The maximum gap near the Fermi level, change in volume per atom and distance to the site's neighbours given below were computed for 19 point defects in crystals that contain tellurium at the r2SCAN+D3(BJ) level, with the unnamed plane-wave code used for all runs.

| crystal | crystal structure | defect | max. gap near the Fermi level (eV) | change in volume (%) | mean distance to neighbours (Å) |
|---|---|---|---|---|---|
| Bi2Sb4Te9 | Cm | P-doped, cell of 30 atoms | 0.47 | -2.23 | 2.9852 |
| GaIn3TeSe3 | P3m1 | Br-doped, cell of 32 atoms | 0.64 | -0.76 | 2.8343 |
| GaInTeSe | R3m | Sb-doped, cell of 28 atoms | 0.67 | -1.04 | 2.6086 |
| Sb2Te3 | R-3m | Ga-doped, cell of 35 atoms | 0.24 | -1.25 | 2.9174 |
| VAg3Te4 | P-43m | Na-doped, cell of 32 atoms | 0.54 | 3.49 | 2.8953 |
| Sb2TeSe2 | R3m | Cl-doped, cell of 35 atoms | 0.53 | 1.24 | 3.1037 |
| ZnTe | wurtzite | Na-doped, cell of 36 atoms | 1.84 | 1.50 | 2.8587 |
| Mo3TeSeS4 | Cm | Br-doped, cell of 45 atoms | 0.87 | 1.10 | 2.5908 |
| GeBiTe3 | P-31m | Se-doped, cell of 30 atoms | 0.69 | -0.89 | 2.3735 |
| Bi2Te3 | R-3m | Mn-doped, cell of 35 atoms | 0.87 | -2.37 | 2.9060 |
| As2Te3 | C2/m | 5.56% Bi | 0.47 | -0.48 | 2.8383 |
| Mg2Cd3Te3Se2 | Cm | Br-doped, cell of 30 atoms | 1.53 | 0.43 | 2.8743 |
| Bi2TeI | R-3m | P-doped, cell of 32 atoms | 0.48 | -2.70 | 2.7298 |
| Bi3SbTe6 | R3m | 11.1% Sn | 0.42 | -0.65 | 3.0908 |
| In8TeSe6S | R3m | As-doped, cell of 32 atoms | 0.52 | -0.77 | 2.5798 |
| Bi2Sb2Te5S | Pm | Cl-doped, cell of 40 atoms | 0.61 | 0.47 | 3.0123 |
| Zn2TeSe | P2 | Br-doped, cell of 24 atoms | 1.24 | 2.47 | 2.9733 |
| InSiTe3 | P-31m | P-doped, cell of 30 atoms | 0.63 | -2.21 | 2.2138 |
| CdTe | P3_121 | V-doped, cell of 24 atoms | 0.89 | -3.65 | 2.8785 |

The largest change in volume per atom in the table is found for Na-doped VAg3Te4 (3.49 %), and the smallest change in volume per atom for V-doped CdTe (-3.65 %). No clear relation between distance to the site's neighbours and change in volume per atom is seen in this table. Although the distance to the site's neighbours is nearly equal for Na-doped VAg3Te4 (2.8953 Å) and Br-doped Mg2Cd3Te3Se2 (2.8743 Å), their change in volume per atom differs clearly: 3.49 % against 0.43 %.